**Films with (010) faces and their calculated density of states near the Fermi level and work function**

Listed below are density of states near the Fermi level and work function for 11 films with (010) faces. None of the values is measured, since all come from r2SCAN calculations in VASP. All calculations start from structures that had been relaxed with PBE.

```
crystal        crystal structure    film  DOS within 0.2 eV of the Fermi level (states/eV per atom)  work function (eV)
CoNiSi2(010)              Pmn2_1   5.2 Å                                                      0.927                 5.0
MoAsP(010)                Cmc2_1  11.6 Å                                                      0.297                 4.9
Ta2AsP(010)                 Imm2   6.8 Å                                                      0.443                 4.9
TiPtSi2(010)              Pmc2_1   4.7 Å                                                      0.630                 4.8
GaAlSb2(010)                  Cm   8.4 Å                                                      0.417                 4.6
NbW2Mo2(010)                  Cm   9.0 Å                                                      0.743                 4.6
ScCoSi(010)                 Pnma   8.0 Å                                                      0.823                 4.1
Ti2Al3Cu(010)                 Cm   5.8 Å                                                      0.880                 4.1
HfPtSi2(010)              Pmc2_1   6.8 Å                                                      0.640                 3.5
Hf5NbC6(010)                C2/m   9.8 Å                                                      0.287                 3.3
HfTi3N4(010)                C2/m   4.6 Å                                                      0.568                 3.2
```

The work function varies without a clear dependence on the density of states near the Fermi level. CoNiSi2(010) shows the highest density of states near the Fermi level in the table, with 0.927 states/eV per atom. Hf5NbC6(010) lies at the other end, with 0.287 states/eV per atom.